# Crystals that contain gallium and their calculated band gaps

For 14 crystals that contain gallium, the band gaps listed here were obtained from calculations with LDA, carried out in CP2K 2026.2. All structures used here were first relaxed with PBEsol. The column of mean atomic mass is derived from the chemical formulae rather than from the calculations.

| crystal | structure | mean atomic mass (u) | band gap (eV) |
|---|---|---|---|
| Ga5Sb3As2 | R3m | 86 | 0.00 |
| GaIn3Te4 | I-42m | 116 | 0.00 |
| GaFeCo2 | Heusler | 61 | 0.00 |
| Ti6GaSiB | P-6 | 44 | 0.00 |
| Sc2AlGa2N5 | I-4m2 | 33 | 2.21 |
| Al2GaAs3 | I-4m2 | 58 | 1.13 |
| Sc3GaO6 | R-3 | 30 | 4.15 |
| AlGaO3 | R32 | 29 | 3.86 |
| GaInN2 | P3m1 | 53 | 0.34 |
| AlGaCu2O4 | P-3m1 | 36 | 1.28 |
| Ti3Ga2Ni3B | Amm2 | 52 | 0.00 |
| Al2GaInBP5 | R3m | 40 | 0.15 |
| Ga2GeTe4 | I-4m2 | 103 | 0.00 |
| Sc3Ga2N5 | R-3m | 34 | 0.43 |

A tendency is apparent: the band gap is mostly smaller in those crystals where the mean atomic mass is higher. An exception is found in Al2GaAs3 and Ti6GaSiB. The mean atomic mass of Al2GaAs3 is higher (58 u against 44 u), but its band gap, at 1.13 eV, is larger than that of Ti6GaSiB, at 0.00 eV. A mean band gap of 3.10 eV is found for the 3 crystals that contain oxygen, and one of 0.39 eV for all other crystals in the table.

As a rule, LDA yields band gaps that are smaller than the measured ones.